## Calculated density and volume per atom for crystals of space group Imm2

In this section we look at 8 crystals of space group Imm2, whose density and volume per atom were calculated with PBE in GPAW 26.7.0 and are given in the table below.

| crystal | density (g/cm³) | volume per atom (Å³) |
|---|---|---|
| GeBi2Te3Se | 6.56 | 34.4 |
| In3SbAsP | 5.21 | 30.4 |
| Ga3SbAsP | 4.85 | 24.9 |
| Al3SbAsP | 3.47 | 24.6 |
| TaNb5P6 | 7.21 | 16.0 |
| Ta4Nb4P7C | 8.88 | 15.5 |
| Zr3Sn3N8 | 6.44 | 13.7 |
| VCrP2 | 5.32 | 12.9 |

In this table, the density and the volume per atom show no clear relation to each other. Density follows directly from two quantities, the mean atomic mass and the volume per atom: it is the first divided by the second. Taking the mass in u and the volume in Å³, we multiply by 1.6605 to obtain g/cm³.